Calculated values of the defect formation energy and maximum shift of a host atom are presented for 7 tellurium interstitials. The calculations were carried out with UPET 0.3.1 at the PET-OMat-S+D3(BJ) level.

| crystal | crystal structure | defect | defect formation energy (eV) | max. shift of a host atom (Å) |
|---|---|---|---|---|
| Ga3InTe4 | P3m1 | Te interstitial, cell of 33 atoms | 1.255 | 1.30 |
| BiSbTe2Se | Cm | Te interstitial, cell of 31 atoms | 1.410 | 1.67 |
| BiSb3Te3Se3 | R3m | Te interstitial, cell of 31 atoms | 1.683 | 1.42 |
| Sb6Te8S | C2/m | Te interstitial, cell of 31 atoms | 1.925 | 1.45 |
| Cd2Sb2Te5 | P-3m1 | Te interstitial, cell of 37 atoms | 1.939 | 1.18 |
| Sb2Te3 | R-3m | Te interstitial, +3% biaxial strain in the (0001) plane, cell of 36 atoms | 2.115 | 1.18 |
| Hf4TeSe6S | Pm | Te interstitial, cell of 25 atoms | 2.656 | 1.93 |

No clear relationship between the defect formation energy and the maximum shift of a host atom emerges from this table. Across the table, the defect formation energy spans from 1.255 eV in the Te interstitial in Ga3InTe4 up to 2.656 eV in the Te interstitial in Hf4TeSe6S. All defects are treated as neutral, and their energies refer to atoms exchanged with the pure elements.